This table gives the longitudinal speed of sound, elastic constant C33, elastic constant C11 and elastic constant C12 of 12 crystals that contain lead. Every value was computed with MACE-MPA-0 using MACE 0.3.16.

```
crystal              longitudinal speed of sound (km/s)  C33 (GPa)  C11 (GPa)  C12 (GPa)
ZrTiPb2O6 (P4/mmm)                                  5.9     283.22        272     122.57
HfPbO3 (P4/mbm)                                     5.3     329.46        253     109.64
TaPbAsO6 (P312)                                     4.5     106.61        207      99.04
Ge2Sn5Pb3 (R3m)                                     2.7      54.73         45      27.93
MnCo3Si3Pb (R3)                                     4.7     172.30        207      84.54
Si3Pb (P-4m2)                                       4.2      89.43         87      31.28
NbPbAsO6 (P312)                                     4.9     109.10        200     105.06
SnPb2S3 (P-3m1)                                     3.5      67.79         82      30.91
Ti3Co3Si2Pb (P-62m)                                 5.1     198.18        163      92.90
Li4HgRh2Pb (R3m)                                    3.3     121.76        109      50.37
Ge5Sn4Pb (R3m)                                      3.3      78.07         63      30.84
ZrNbPb2O6 (P4/m)                                    5.1     268.55        194     113.45
```

Among all entries, ZrTiPb2O6 shows the highest longitudinal speed of sound (5.9 km/s) and Ge2Sn5Pb3 the lowest (2.7 km/s). As a rule, though not always, the entries with a higher elastic constant C12 also show a higher longitudinal speed of sound. Consider NbPbAsO6 and Ti3Co3Si2Pb. Although the elastic constant C12 of NbPbAsO6 is higher (105.06 GPa against 92.90 GPa), its longitudinal speed of sound is lower: 4.9 km/s against 5.1 km/s. Splitting the table, the 3 crystals that contain tin average 3.2 km/s in longitudinal speed of sound, while the others average 4.8 km/s.